Crystals of space group P4/nmm and their transverse speed of sound, longitudinal speed of sound and Poisson's ratio

This table gives calculated transverse speed of sound, longitudinal speed of sound and Poisson's ratio for 8 crystals of space group P4/nmm. All values come from MACE-MPA-0 calculations that we run in MACE.

```
crystal    transverse speed of sound (km/s)  longitudinal speed of sound (km/s)  Poisson's ratio
PaSb2                                  2.00                                 3.7           0.2961
Ta4Co2WMo                              2.43                                 4.9           0.3407
RbCuAgBr4                              1.59                                 2.8           0.2582
ZrSiO                                  4.45                                 8.0           0.2765
ZrSiSe                                 3.70                                 5.9           0.1686
TiPdSi                                 2.90                                 5.6           0.3159
ZrSiS                                  4.70                                 7.6           0.1961
Co2Ni                                  3.38                                 6.2           0.2900
```

- As a rule, the table shows a higher transverse speed of sound for crystals whose longitudinal speed of sound is higher.
- ZrSiO does not follow this trend. Its longitudinal speed of sound is higher than that of ZrSiS (8.0 km/s against 7.6 km/s), but its transverse speed of sound is lower (4.45 km/s against 4.70 km/s).
- The series ZrSiO 4.45 km/s, ZrSiS 4.70 km/s, ZrSiSe 3.70 km/s replaces one element by the next one down its group, yet the transverse speed of sound does not change in one direction throughout.
- The transverse speed of sound ranges from 1.59 km/s for RbCuAgBr4 up to 4.70 km/s for ZrSiS.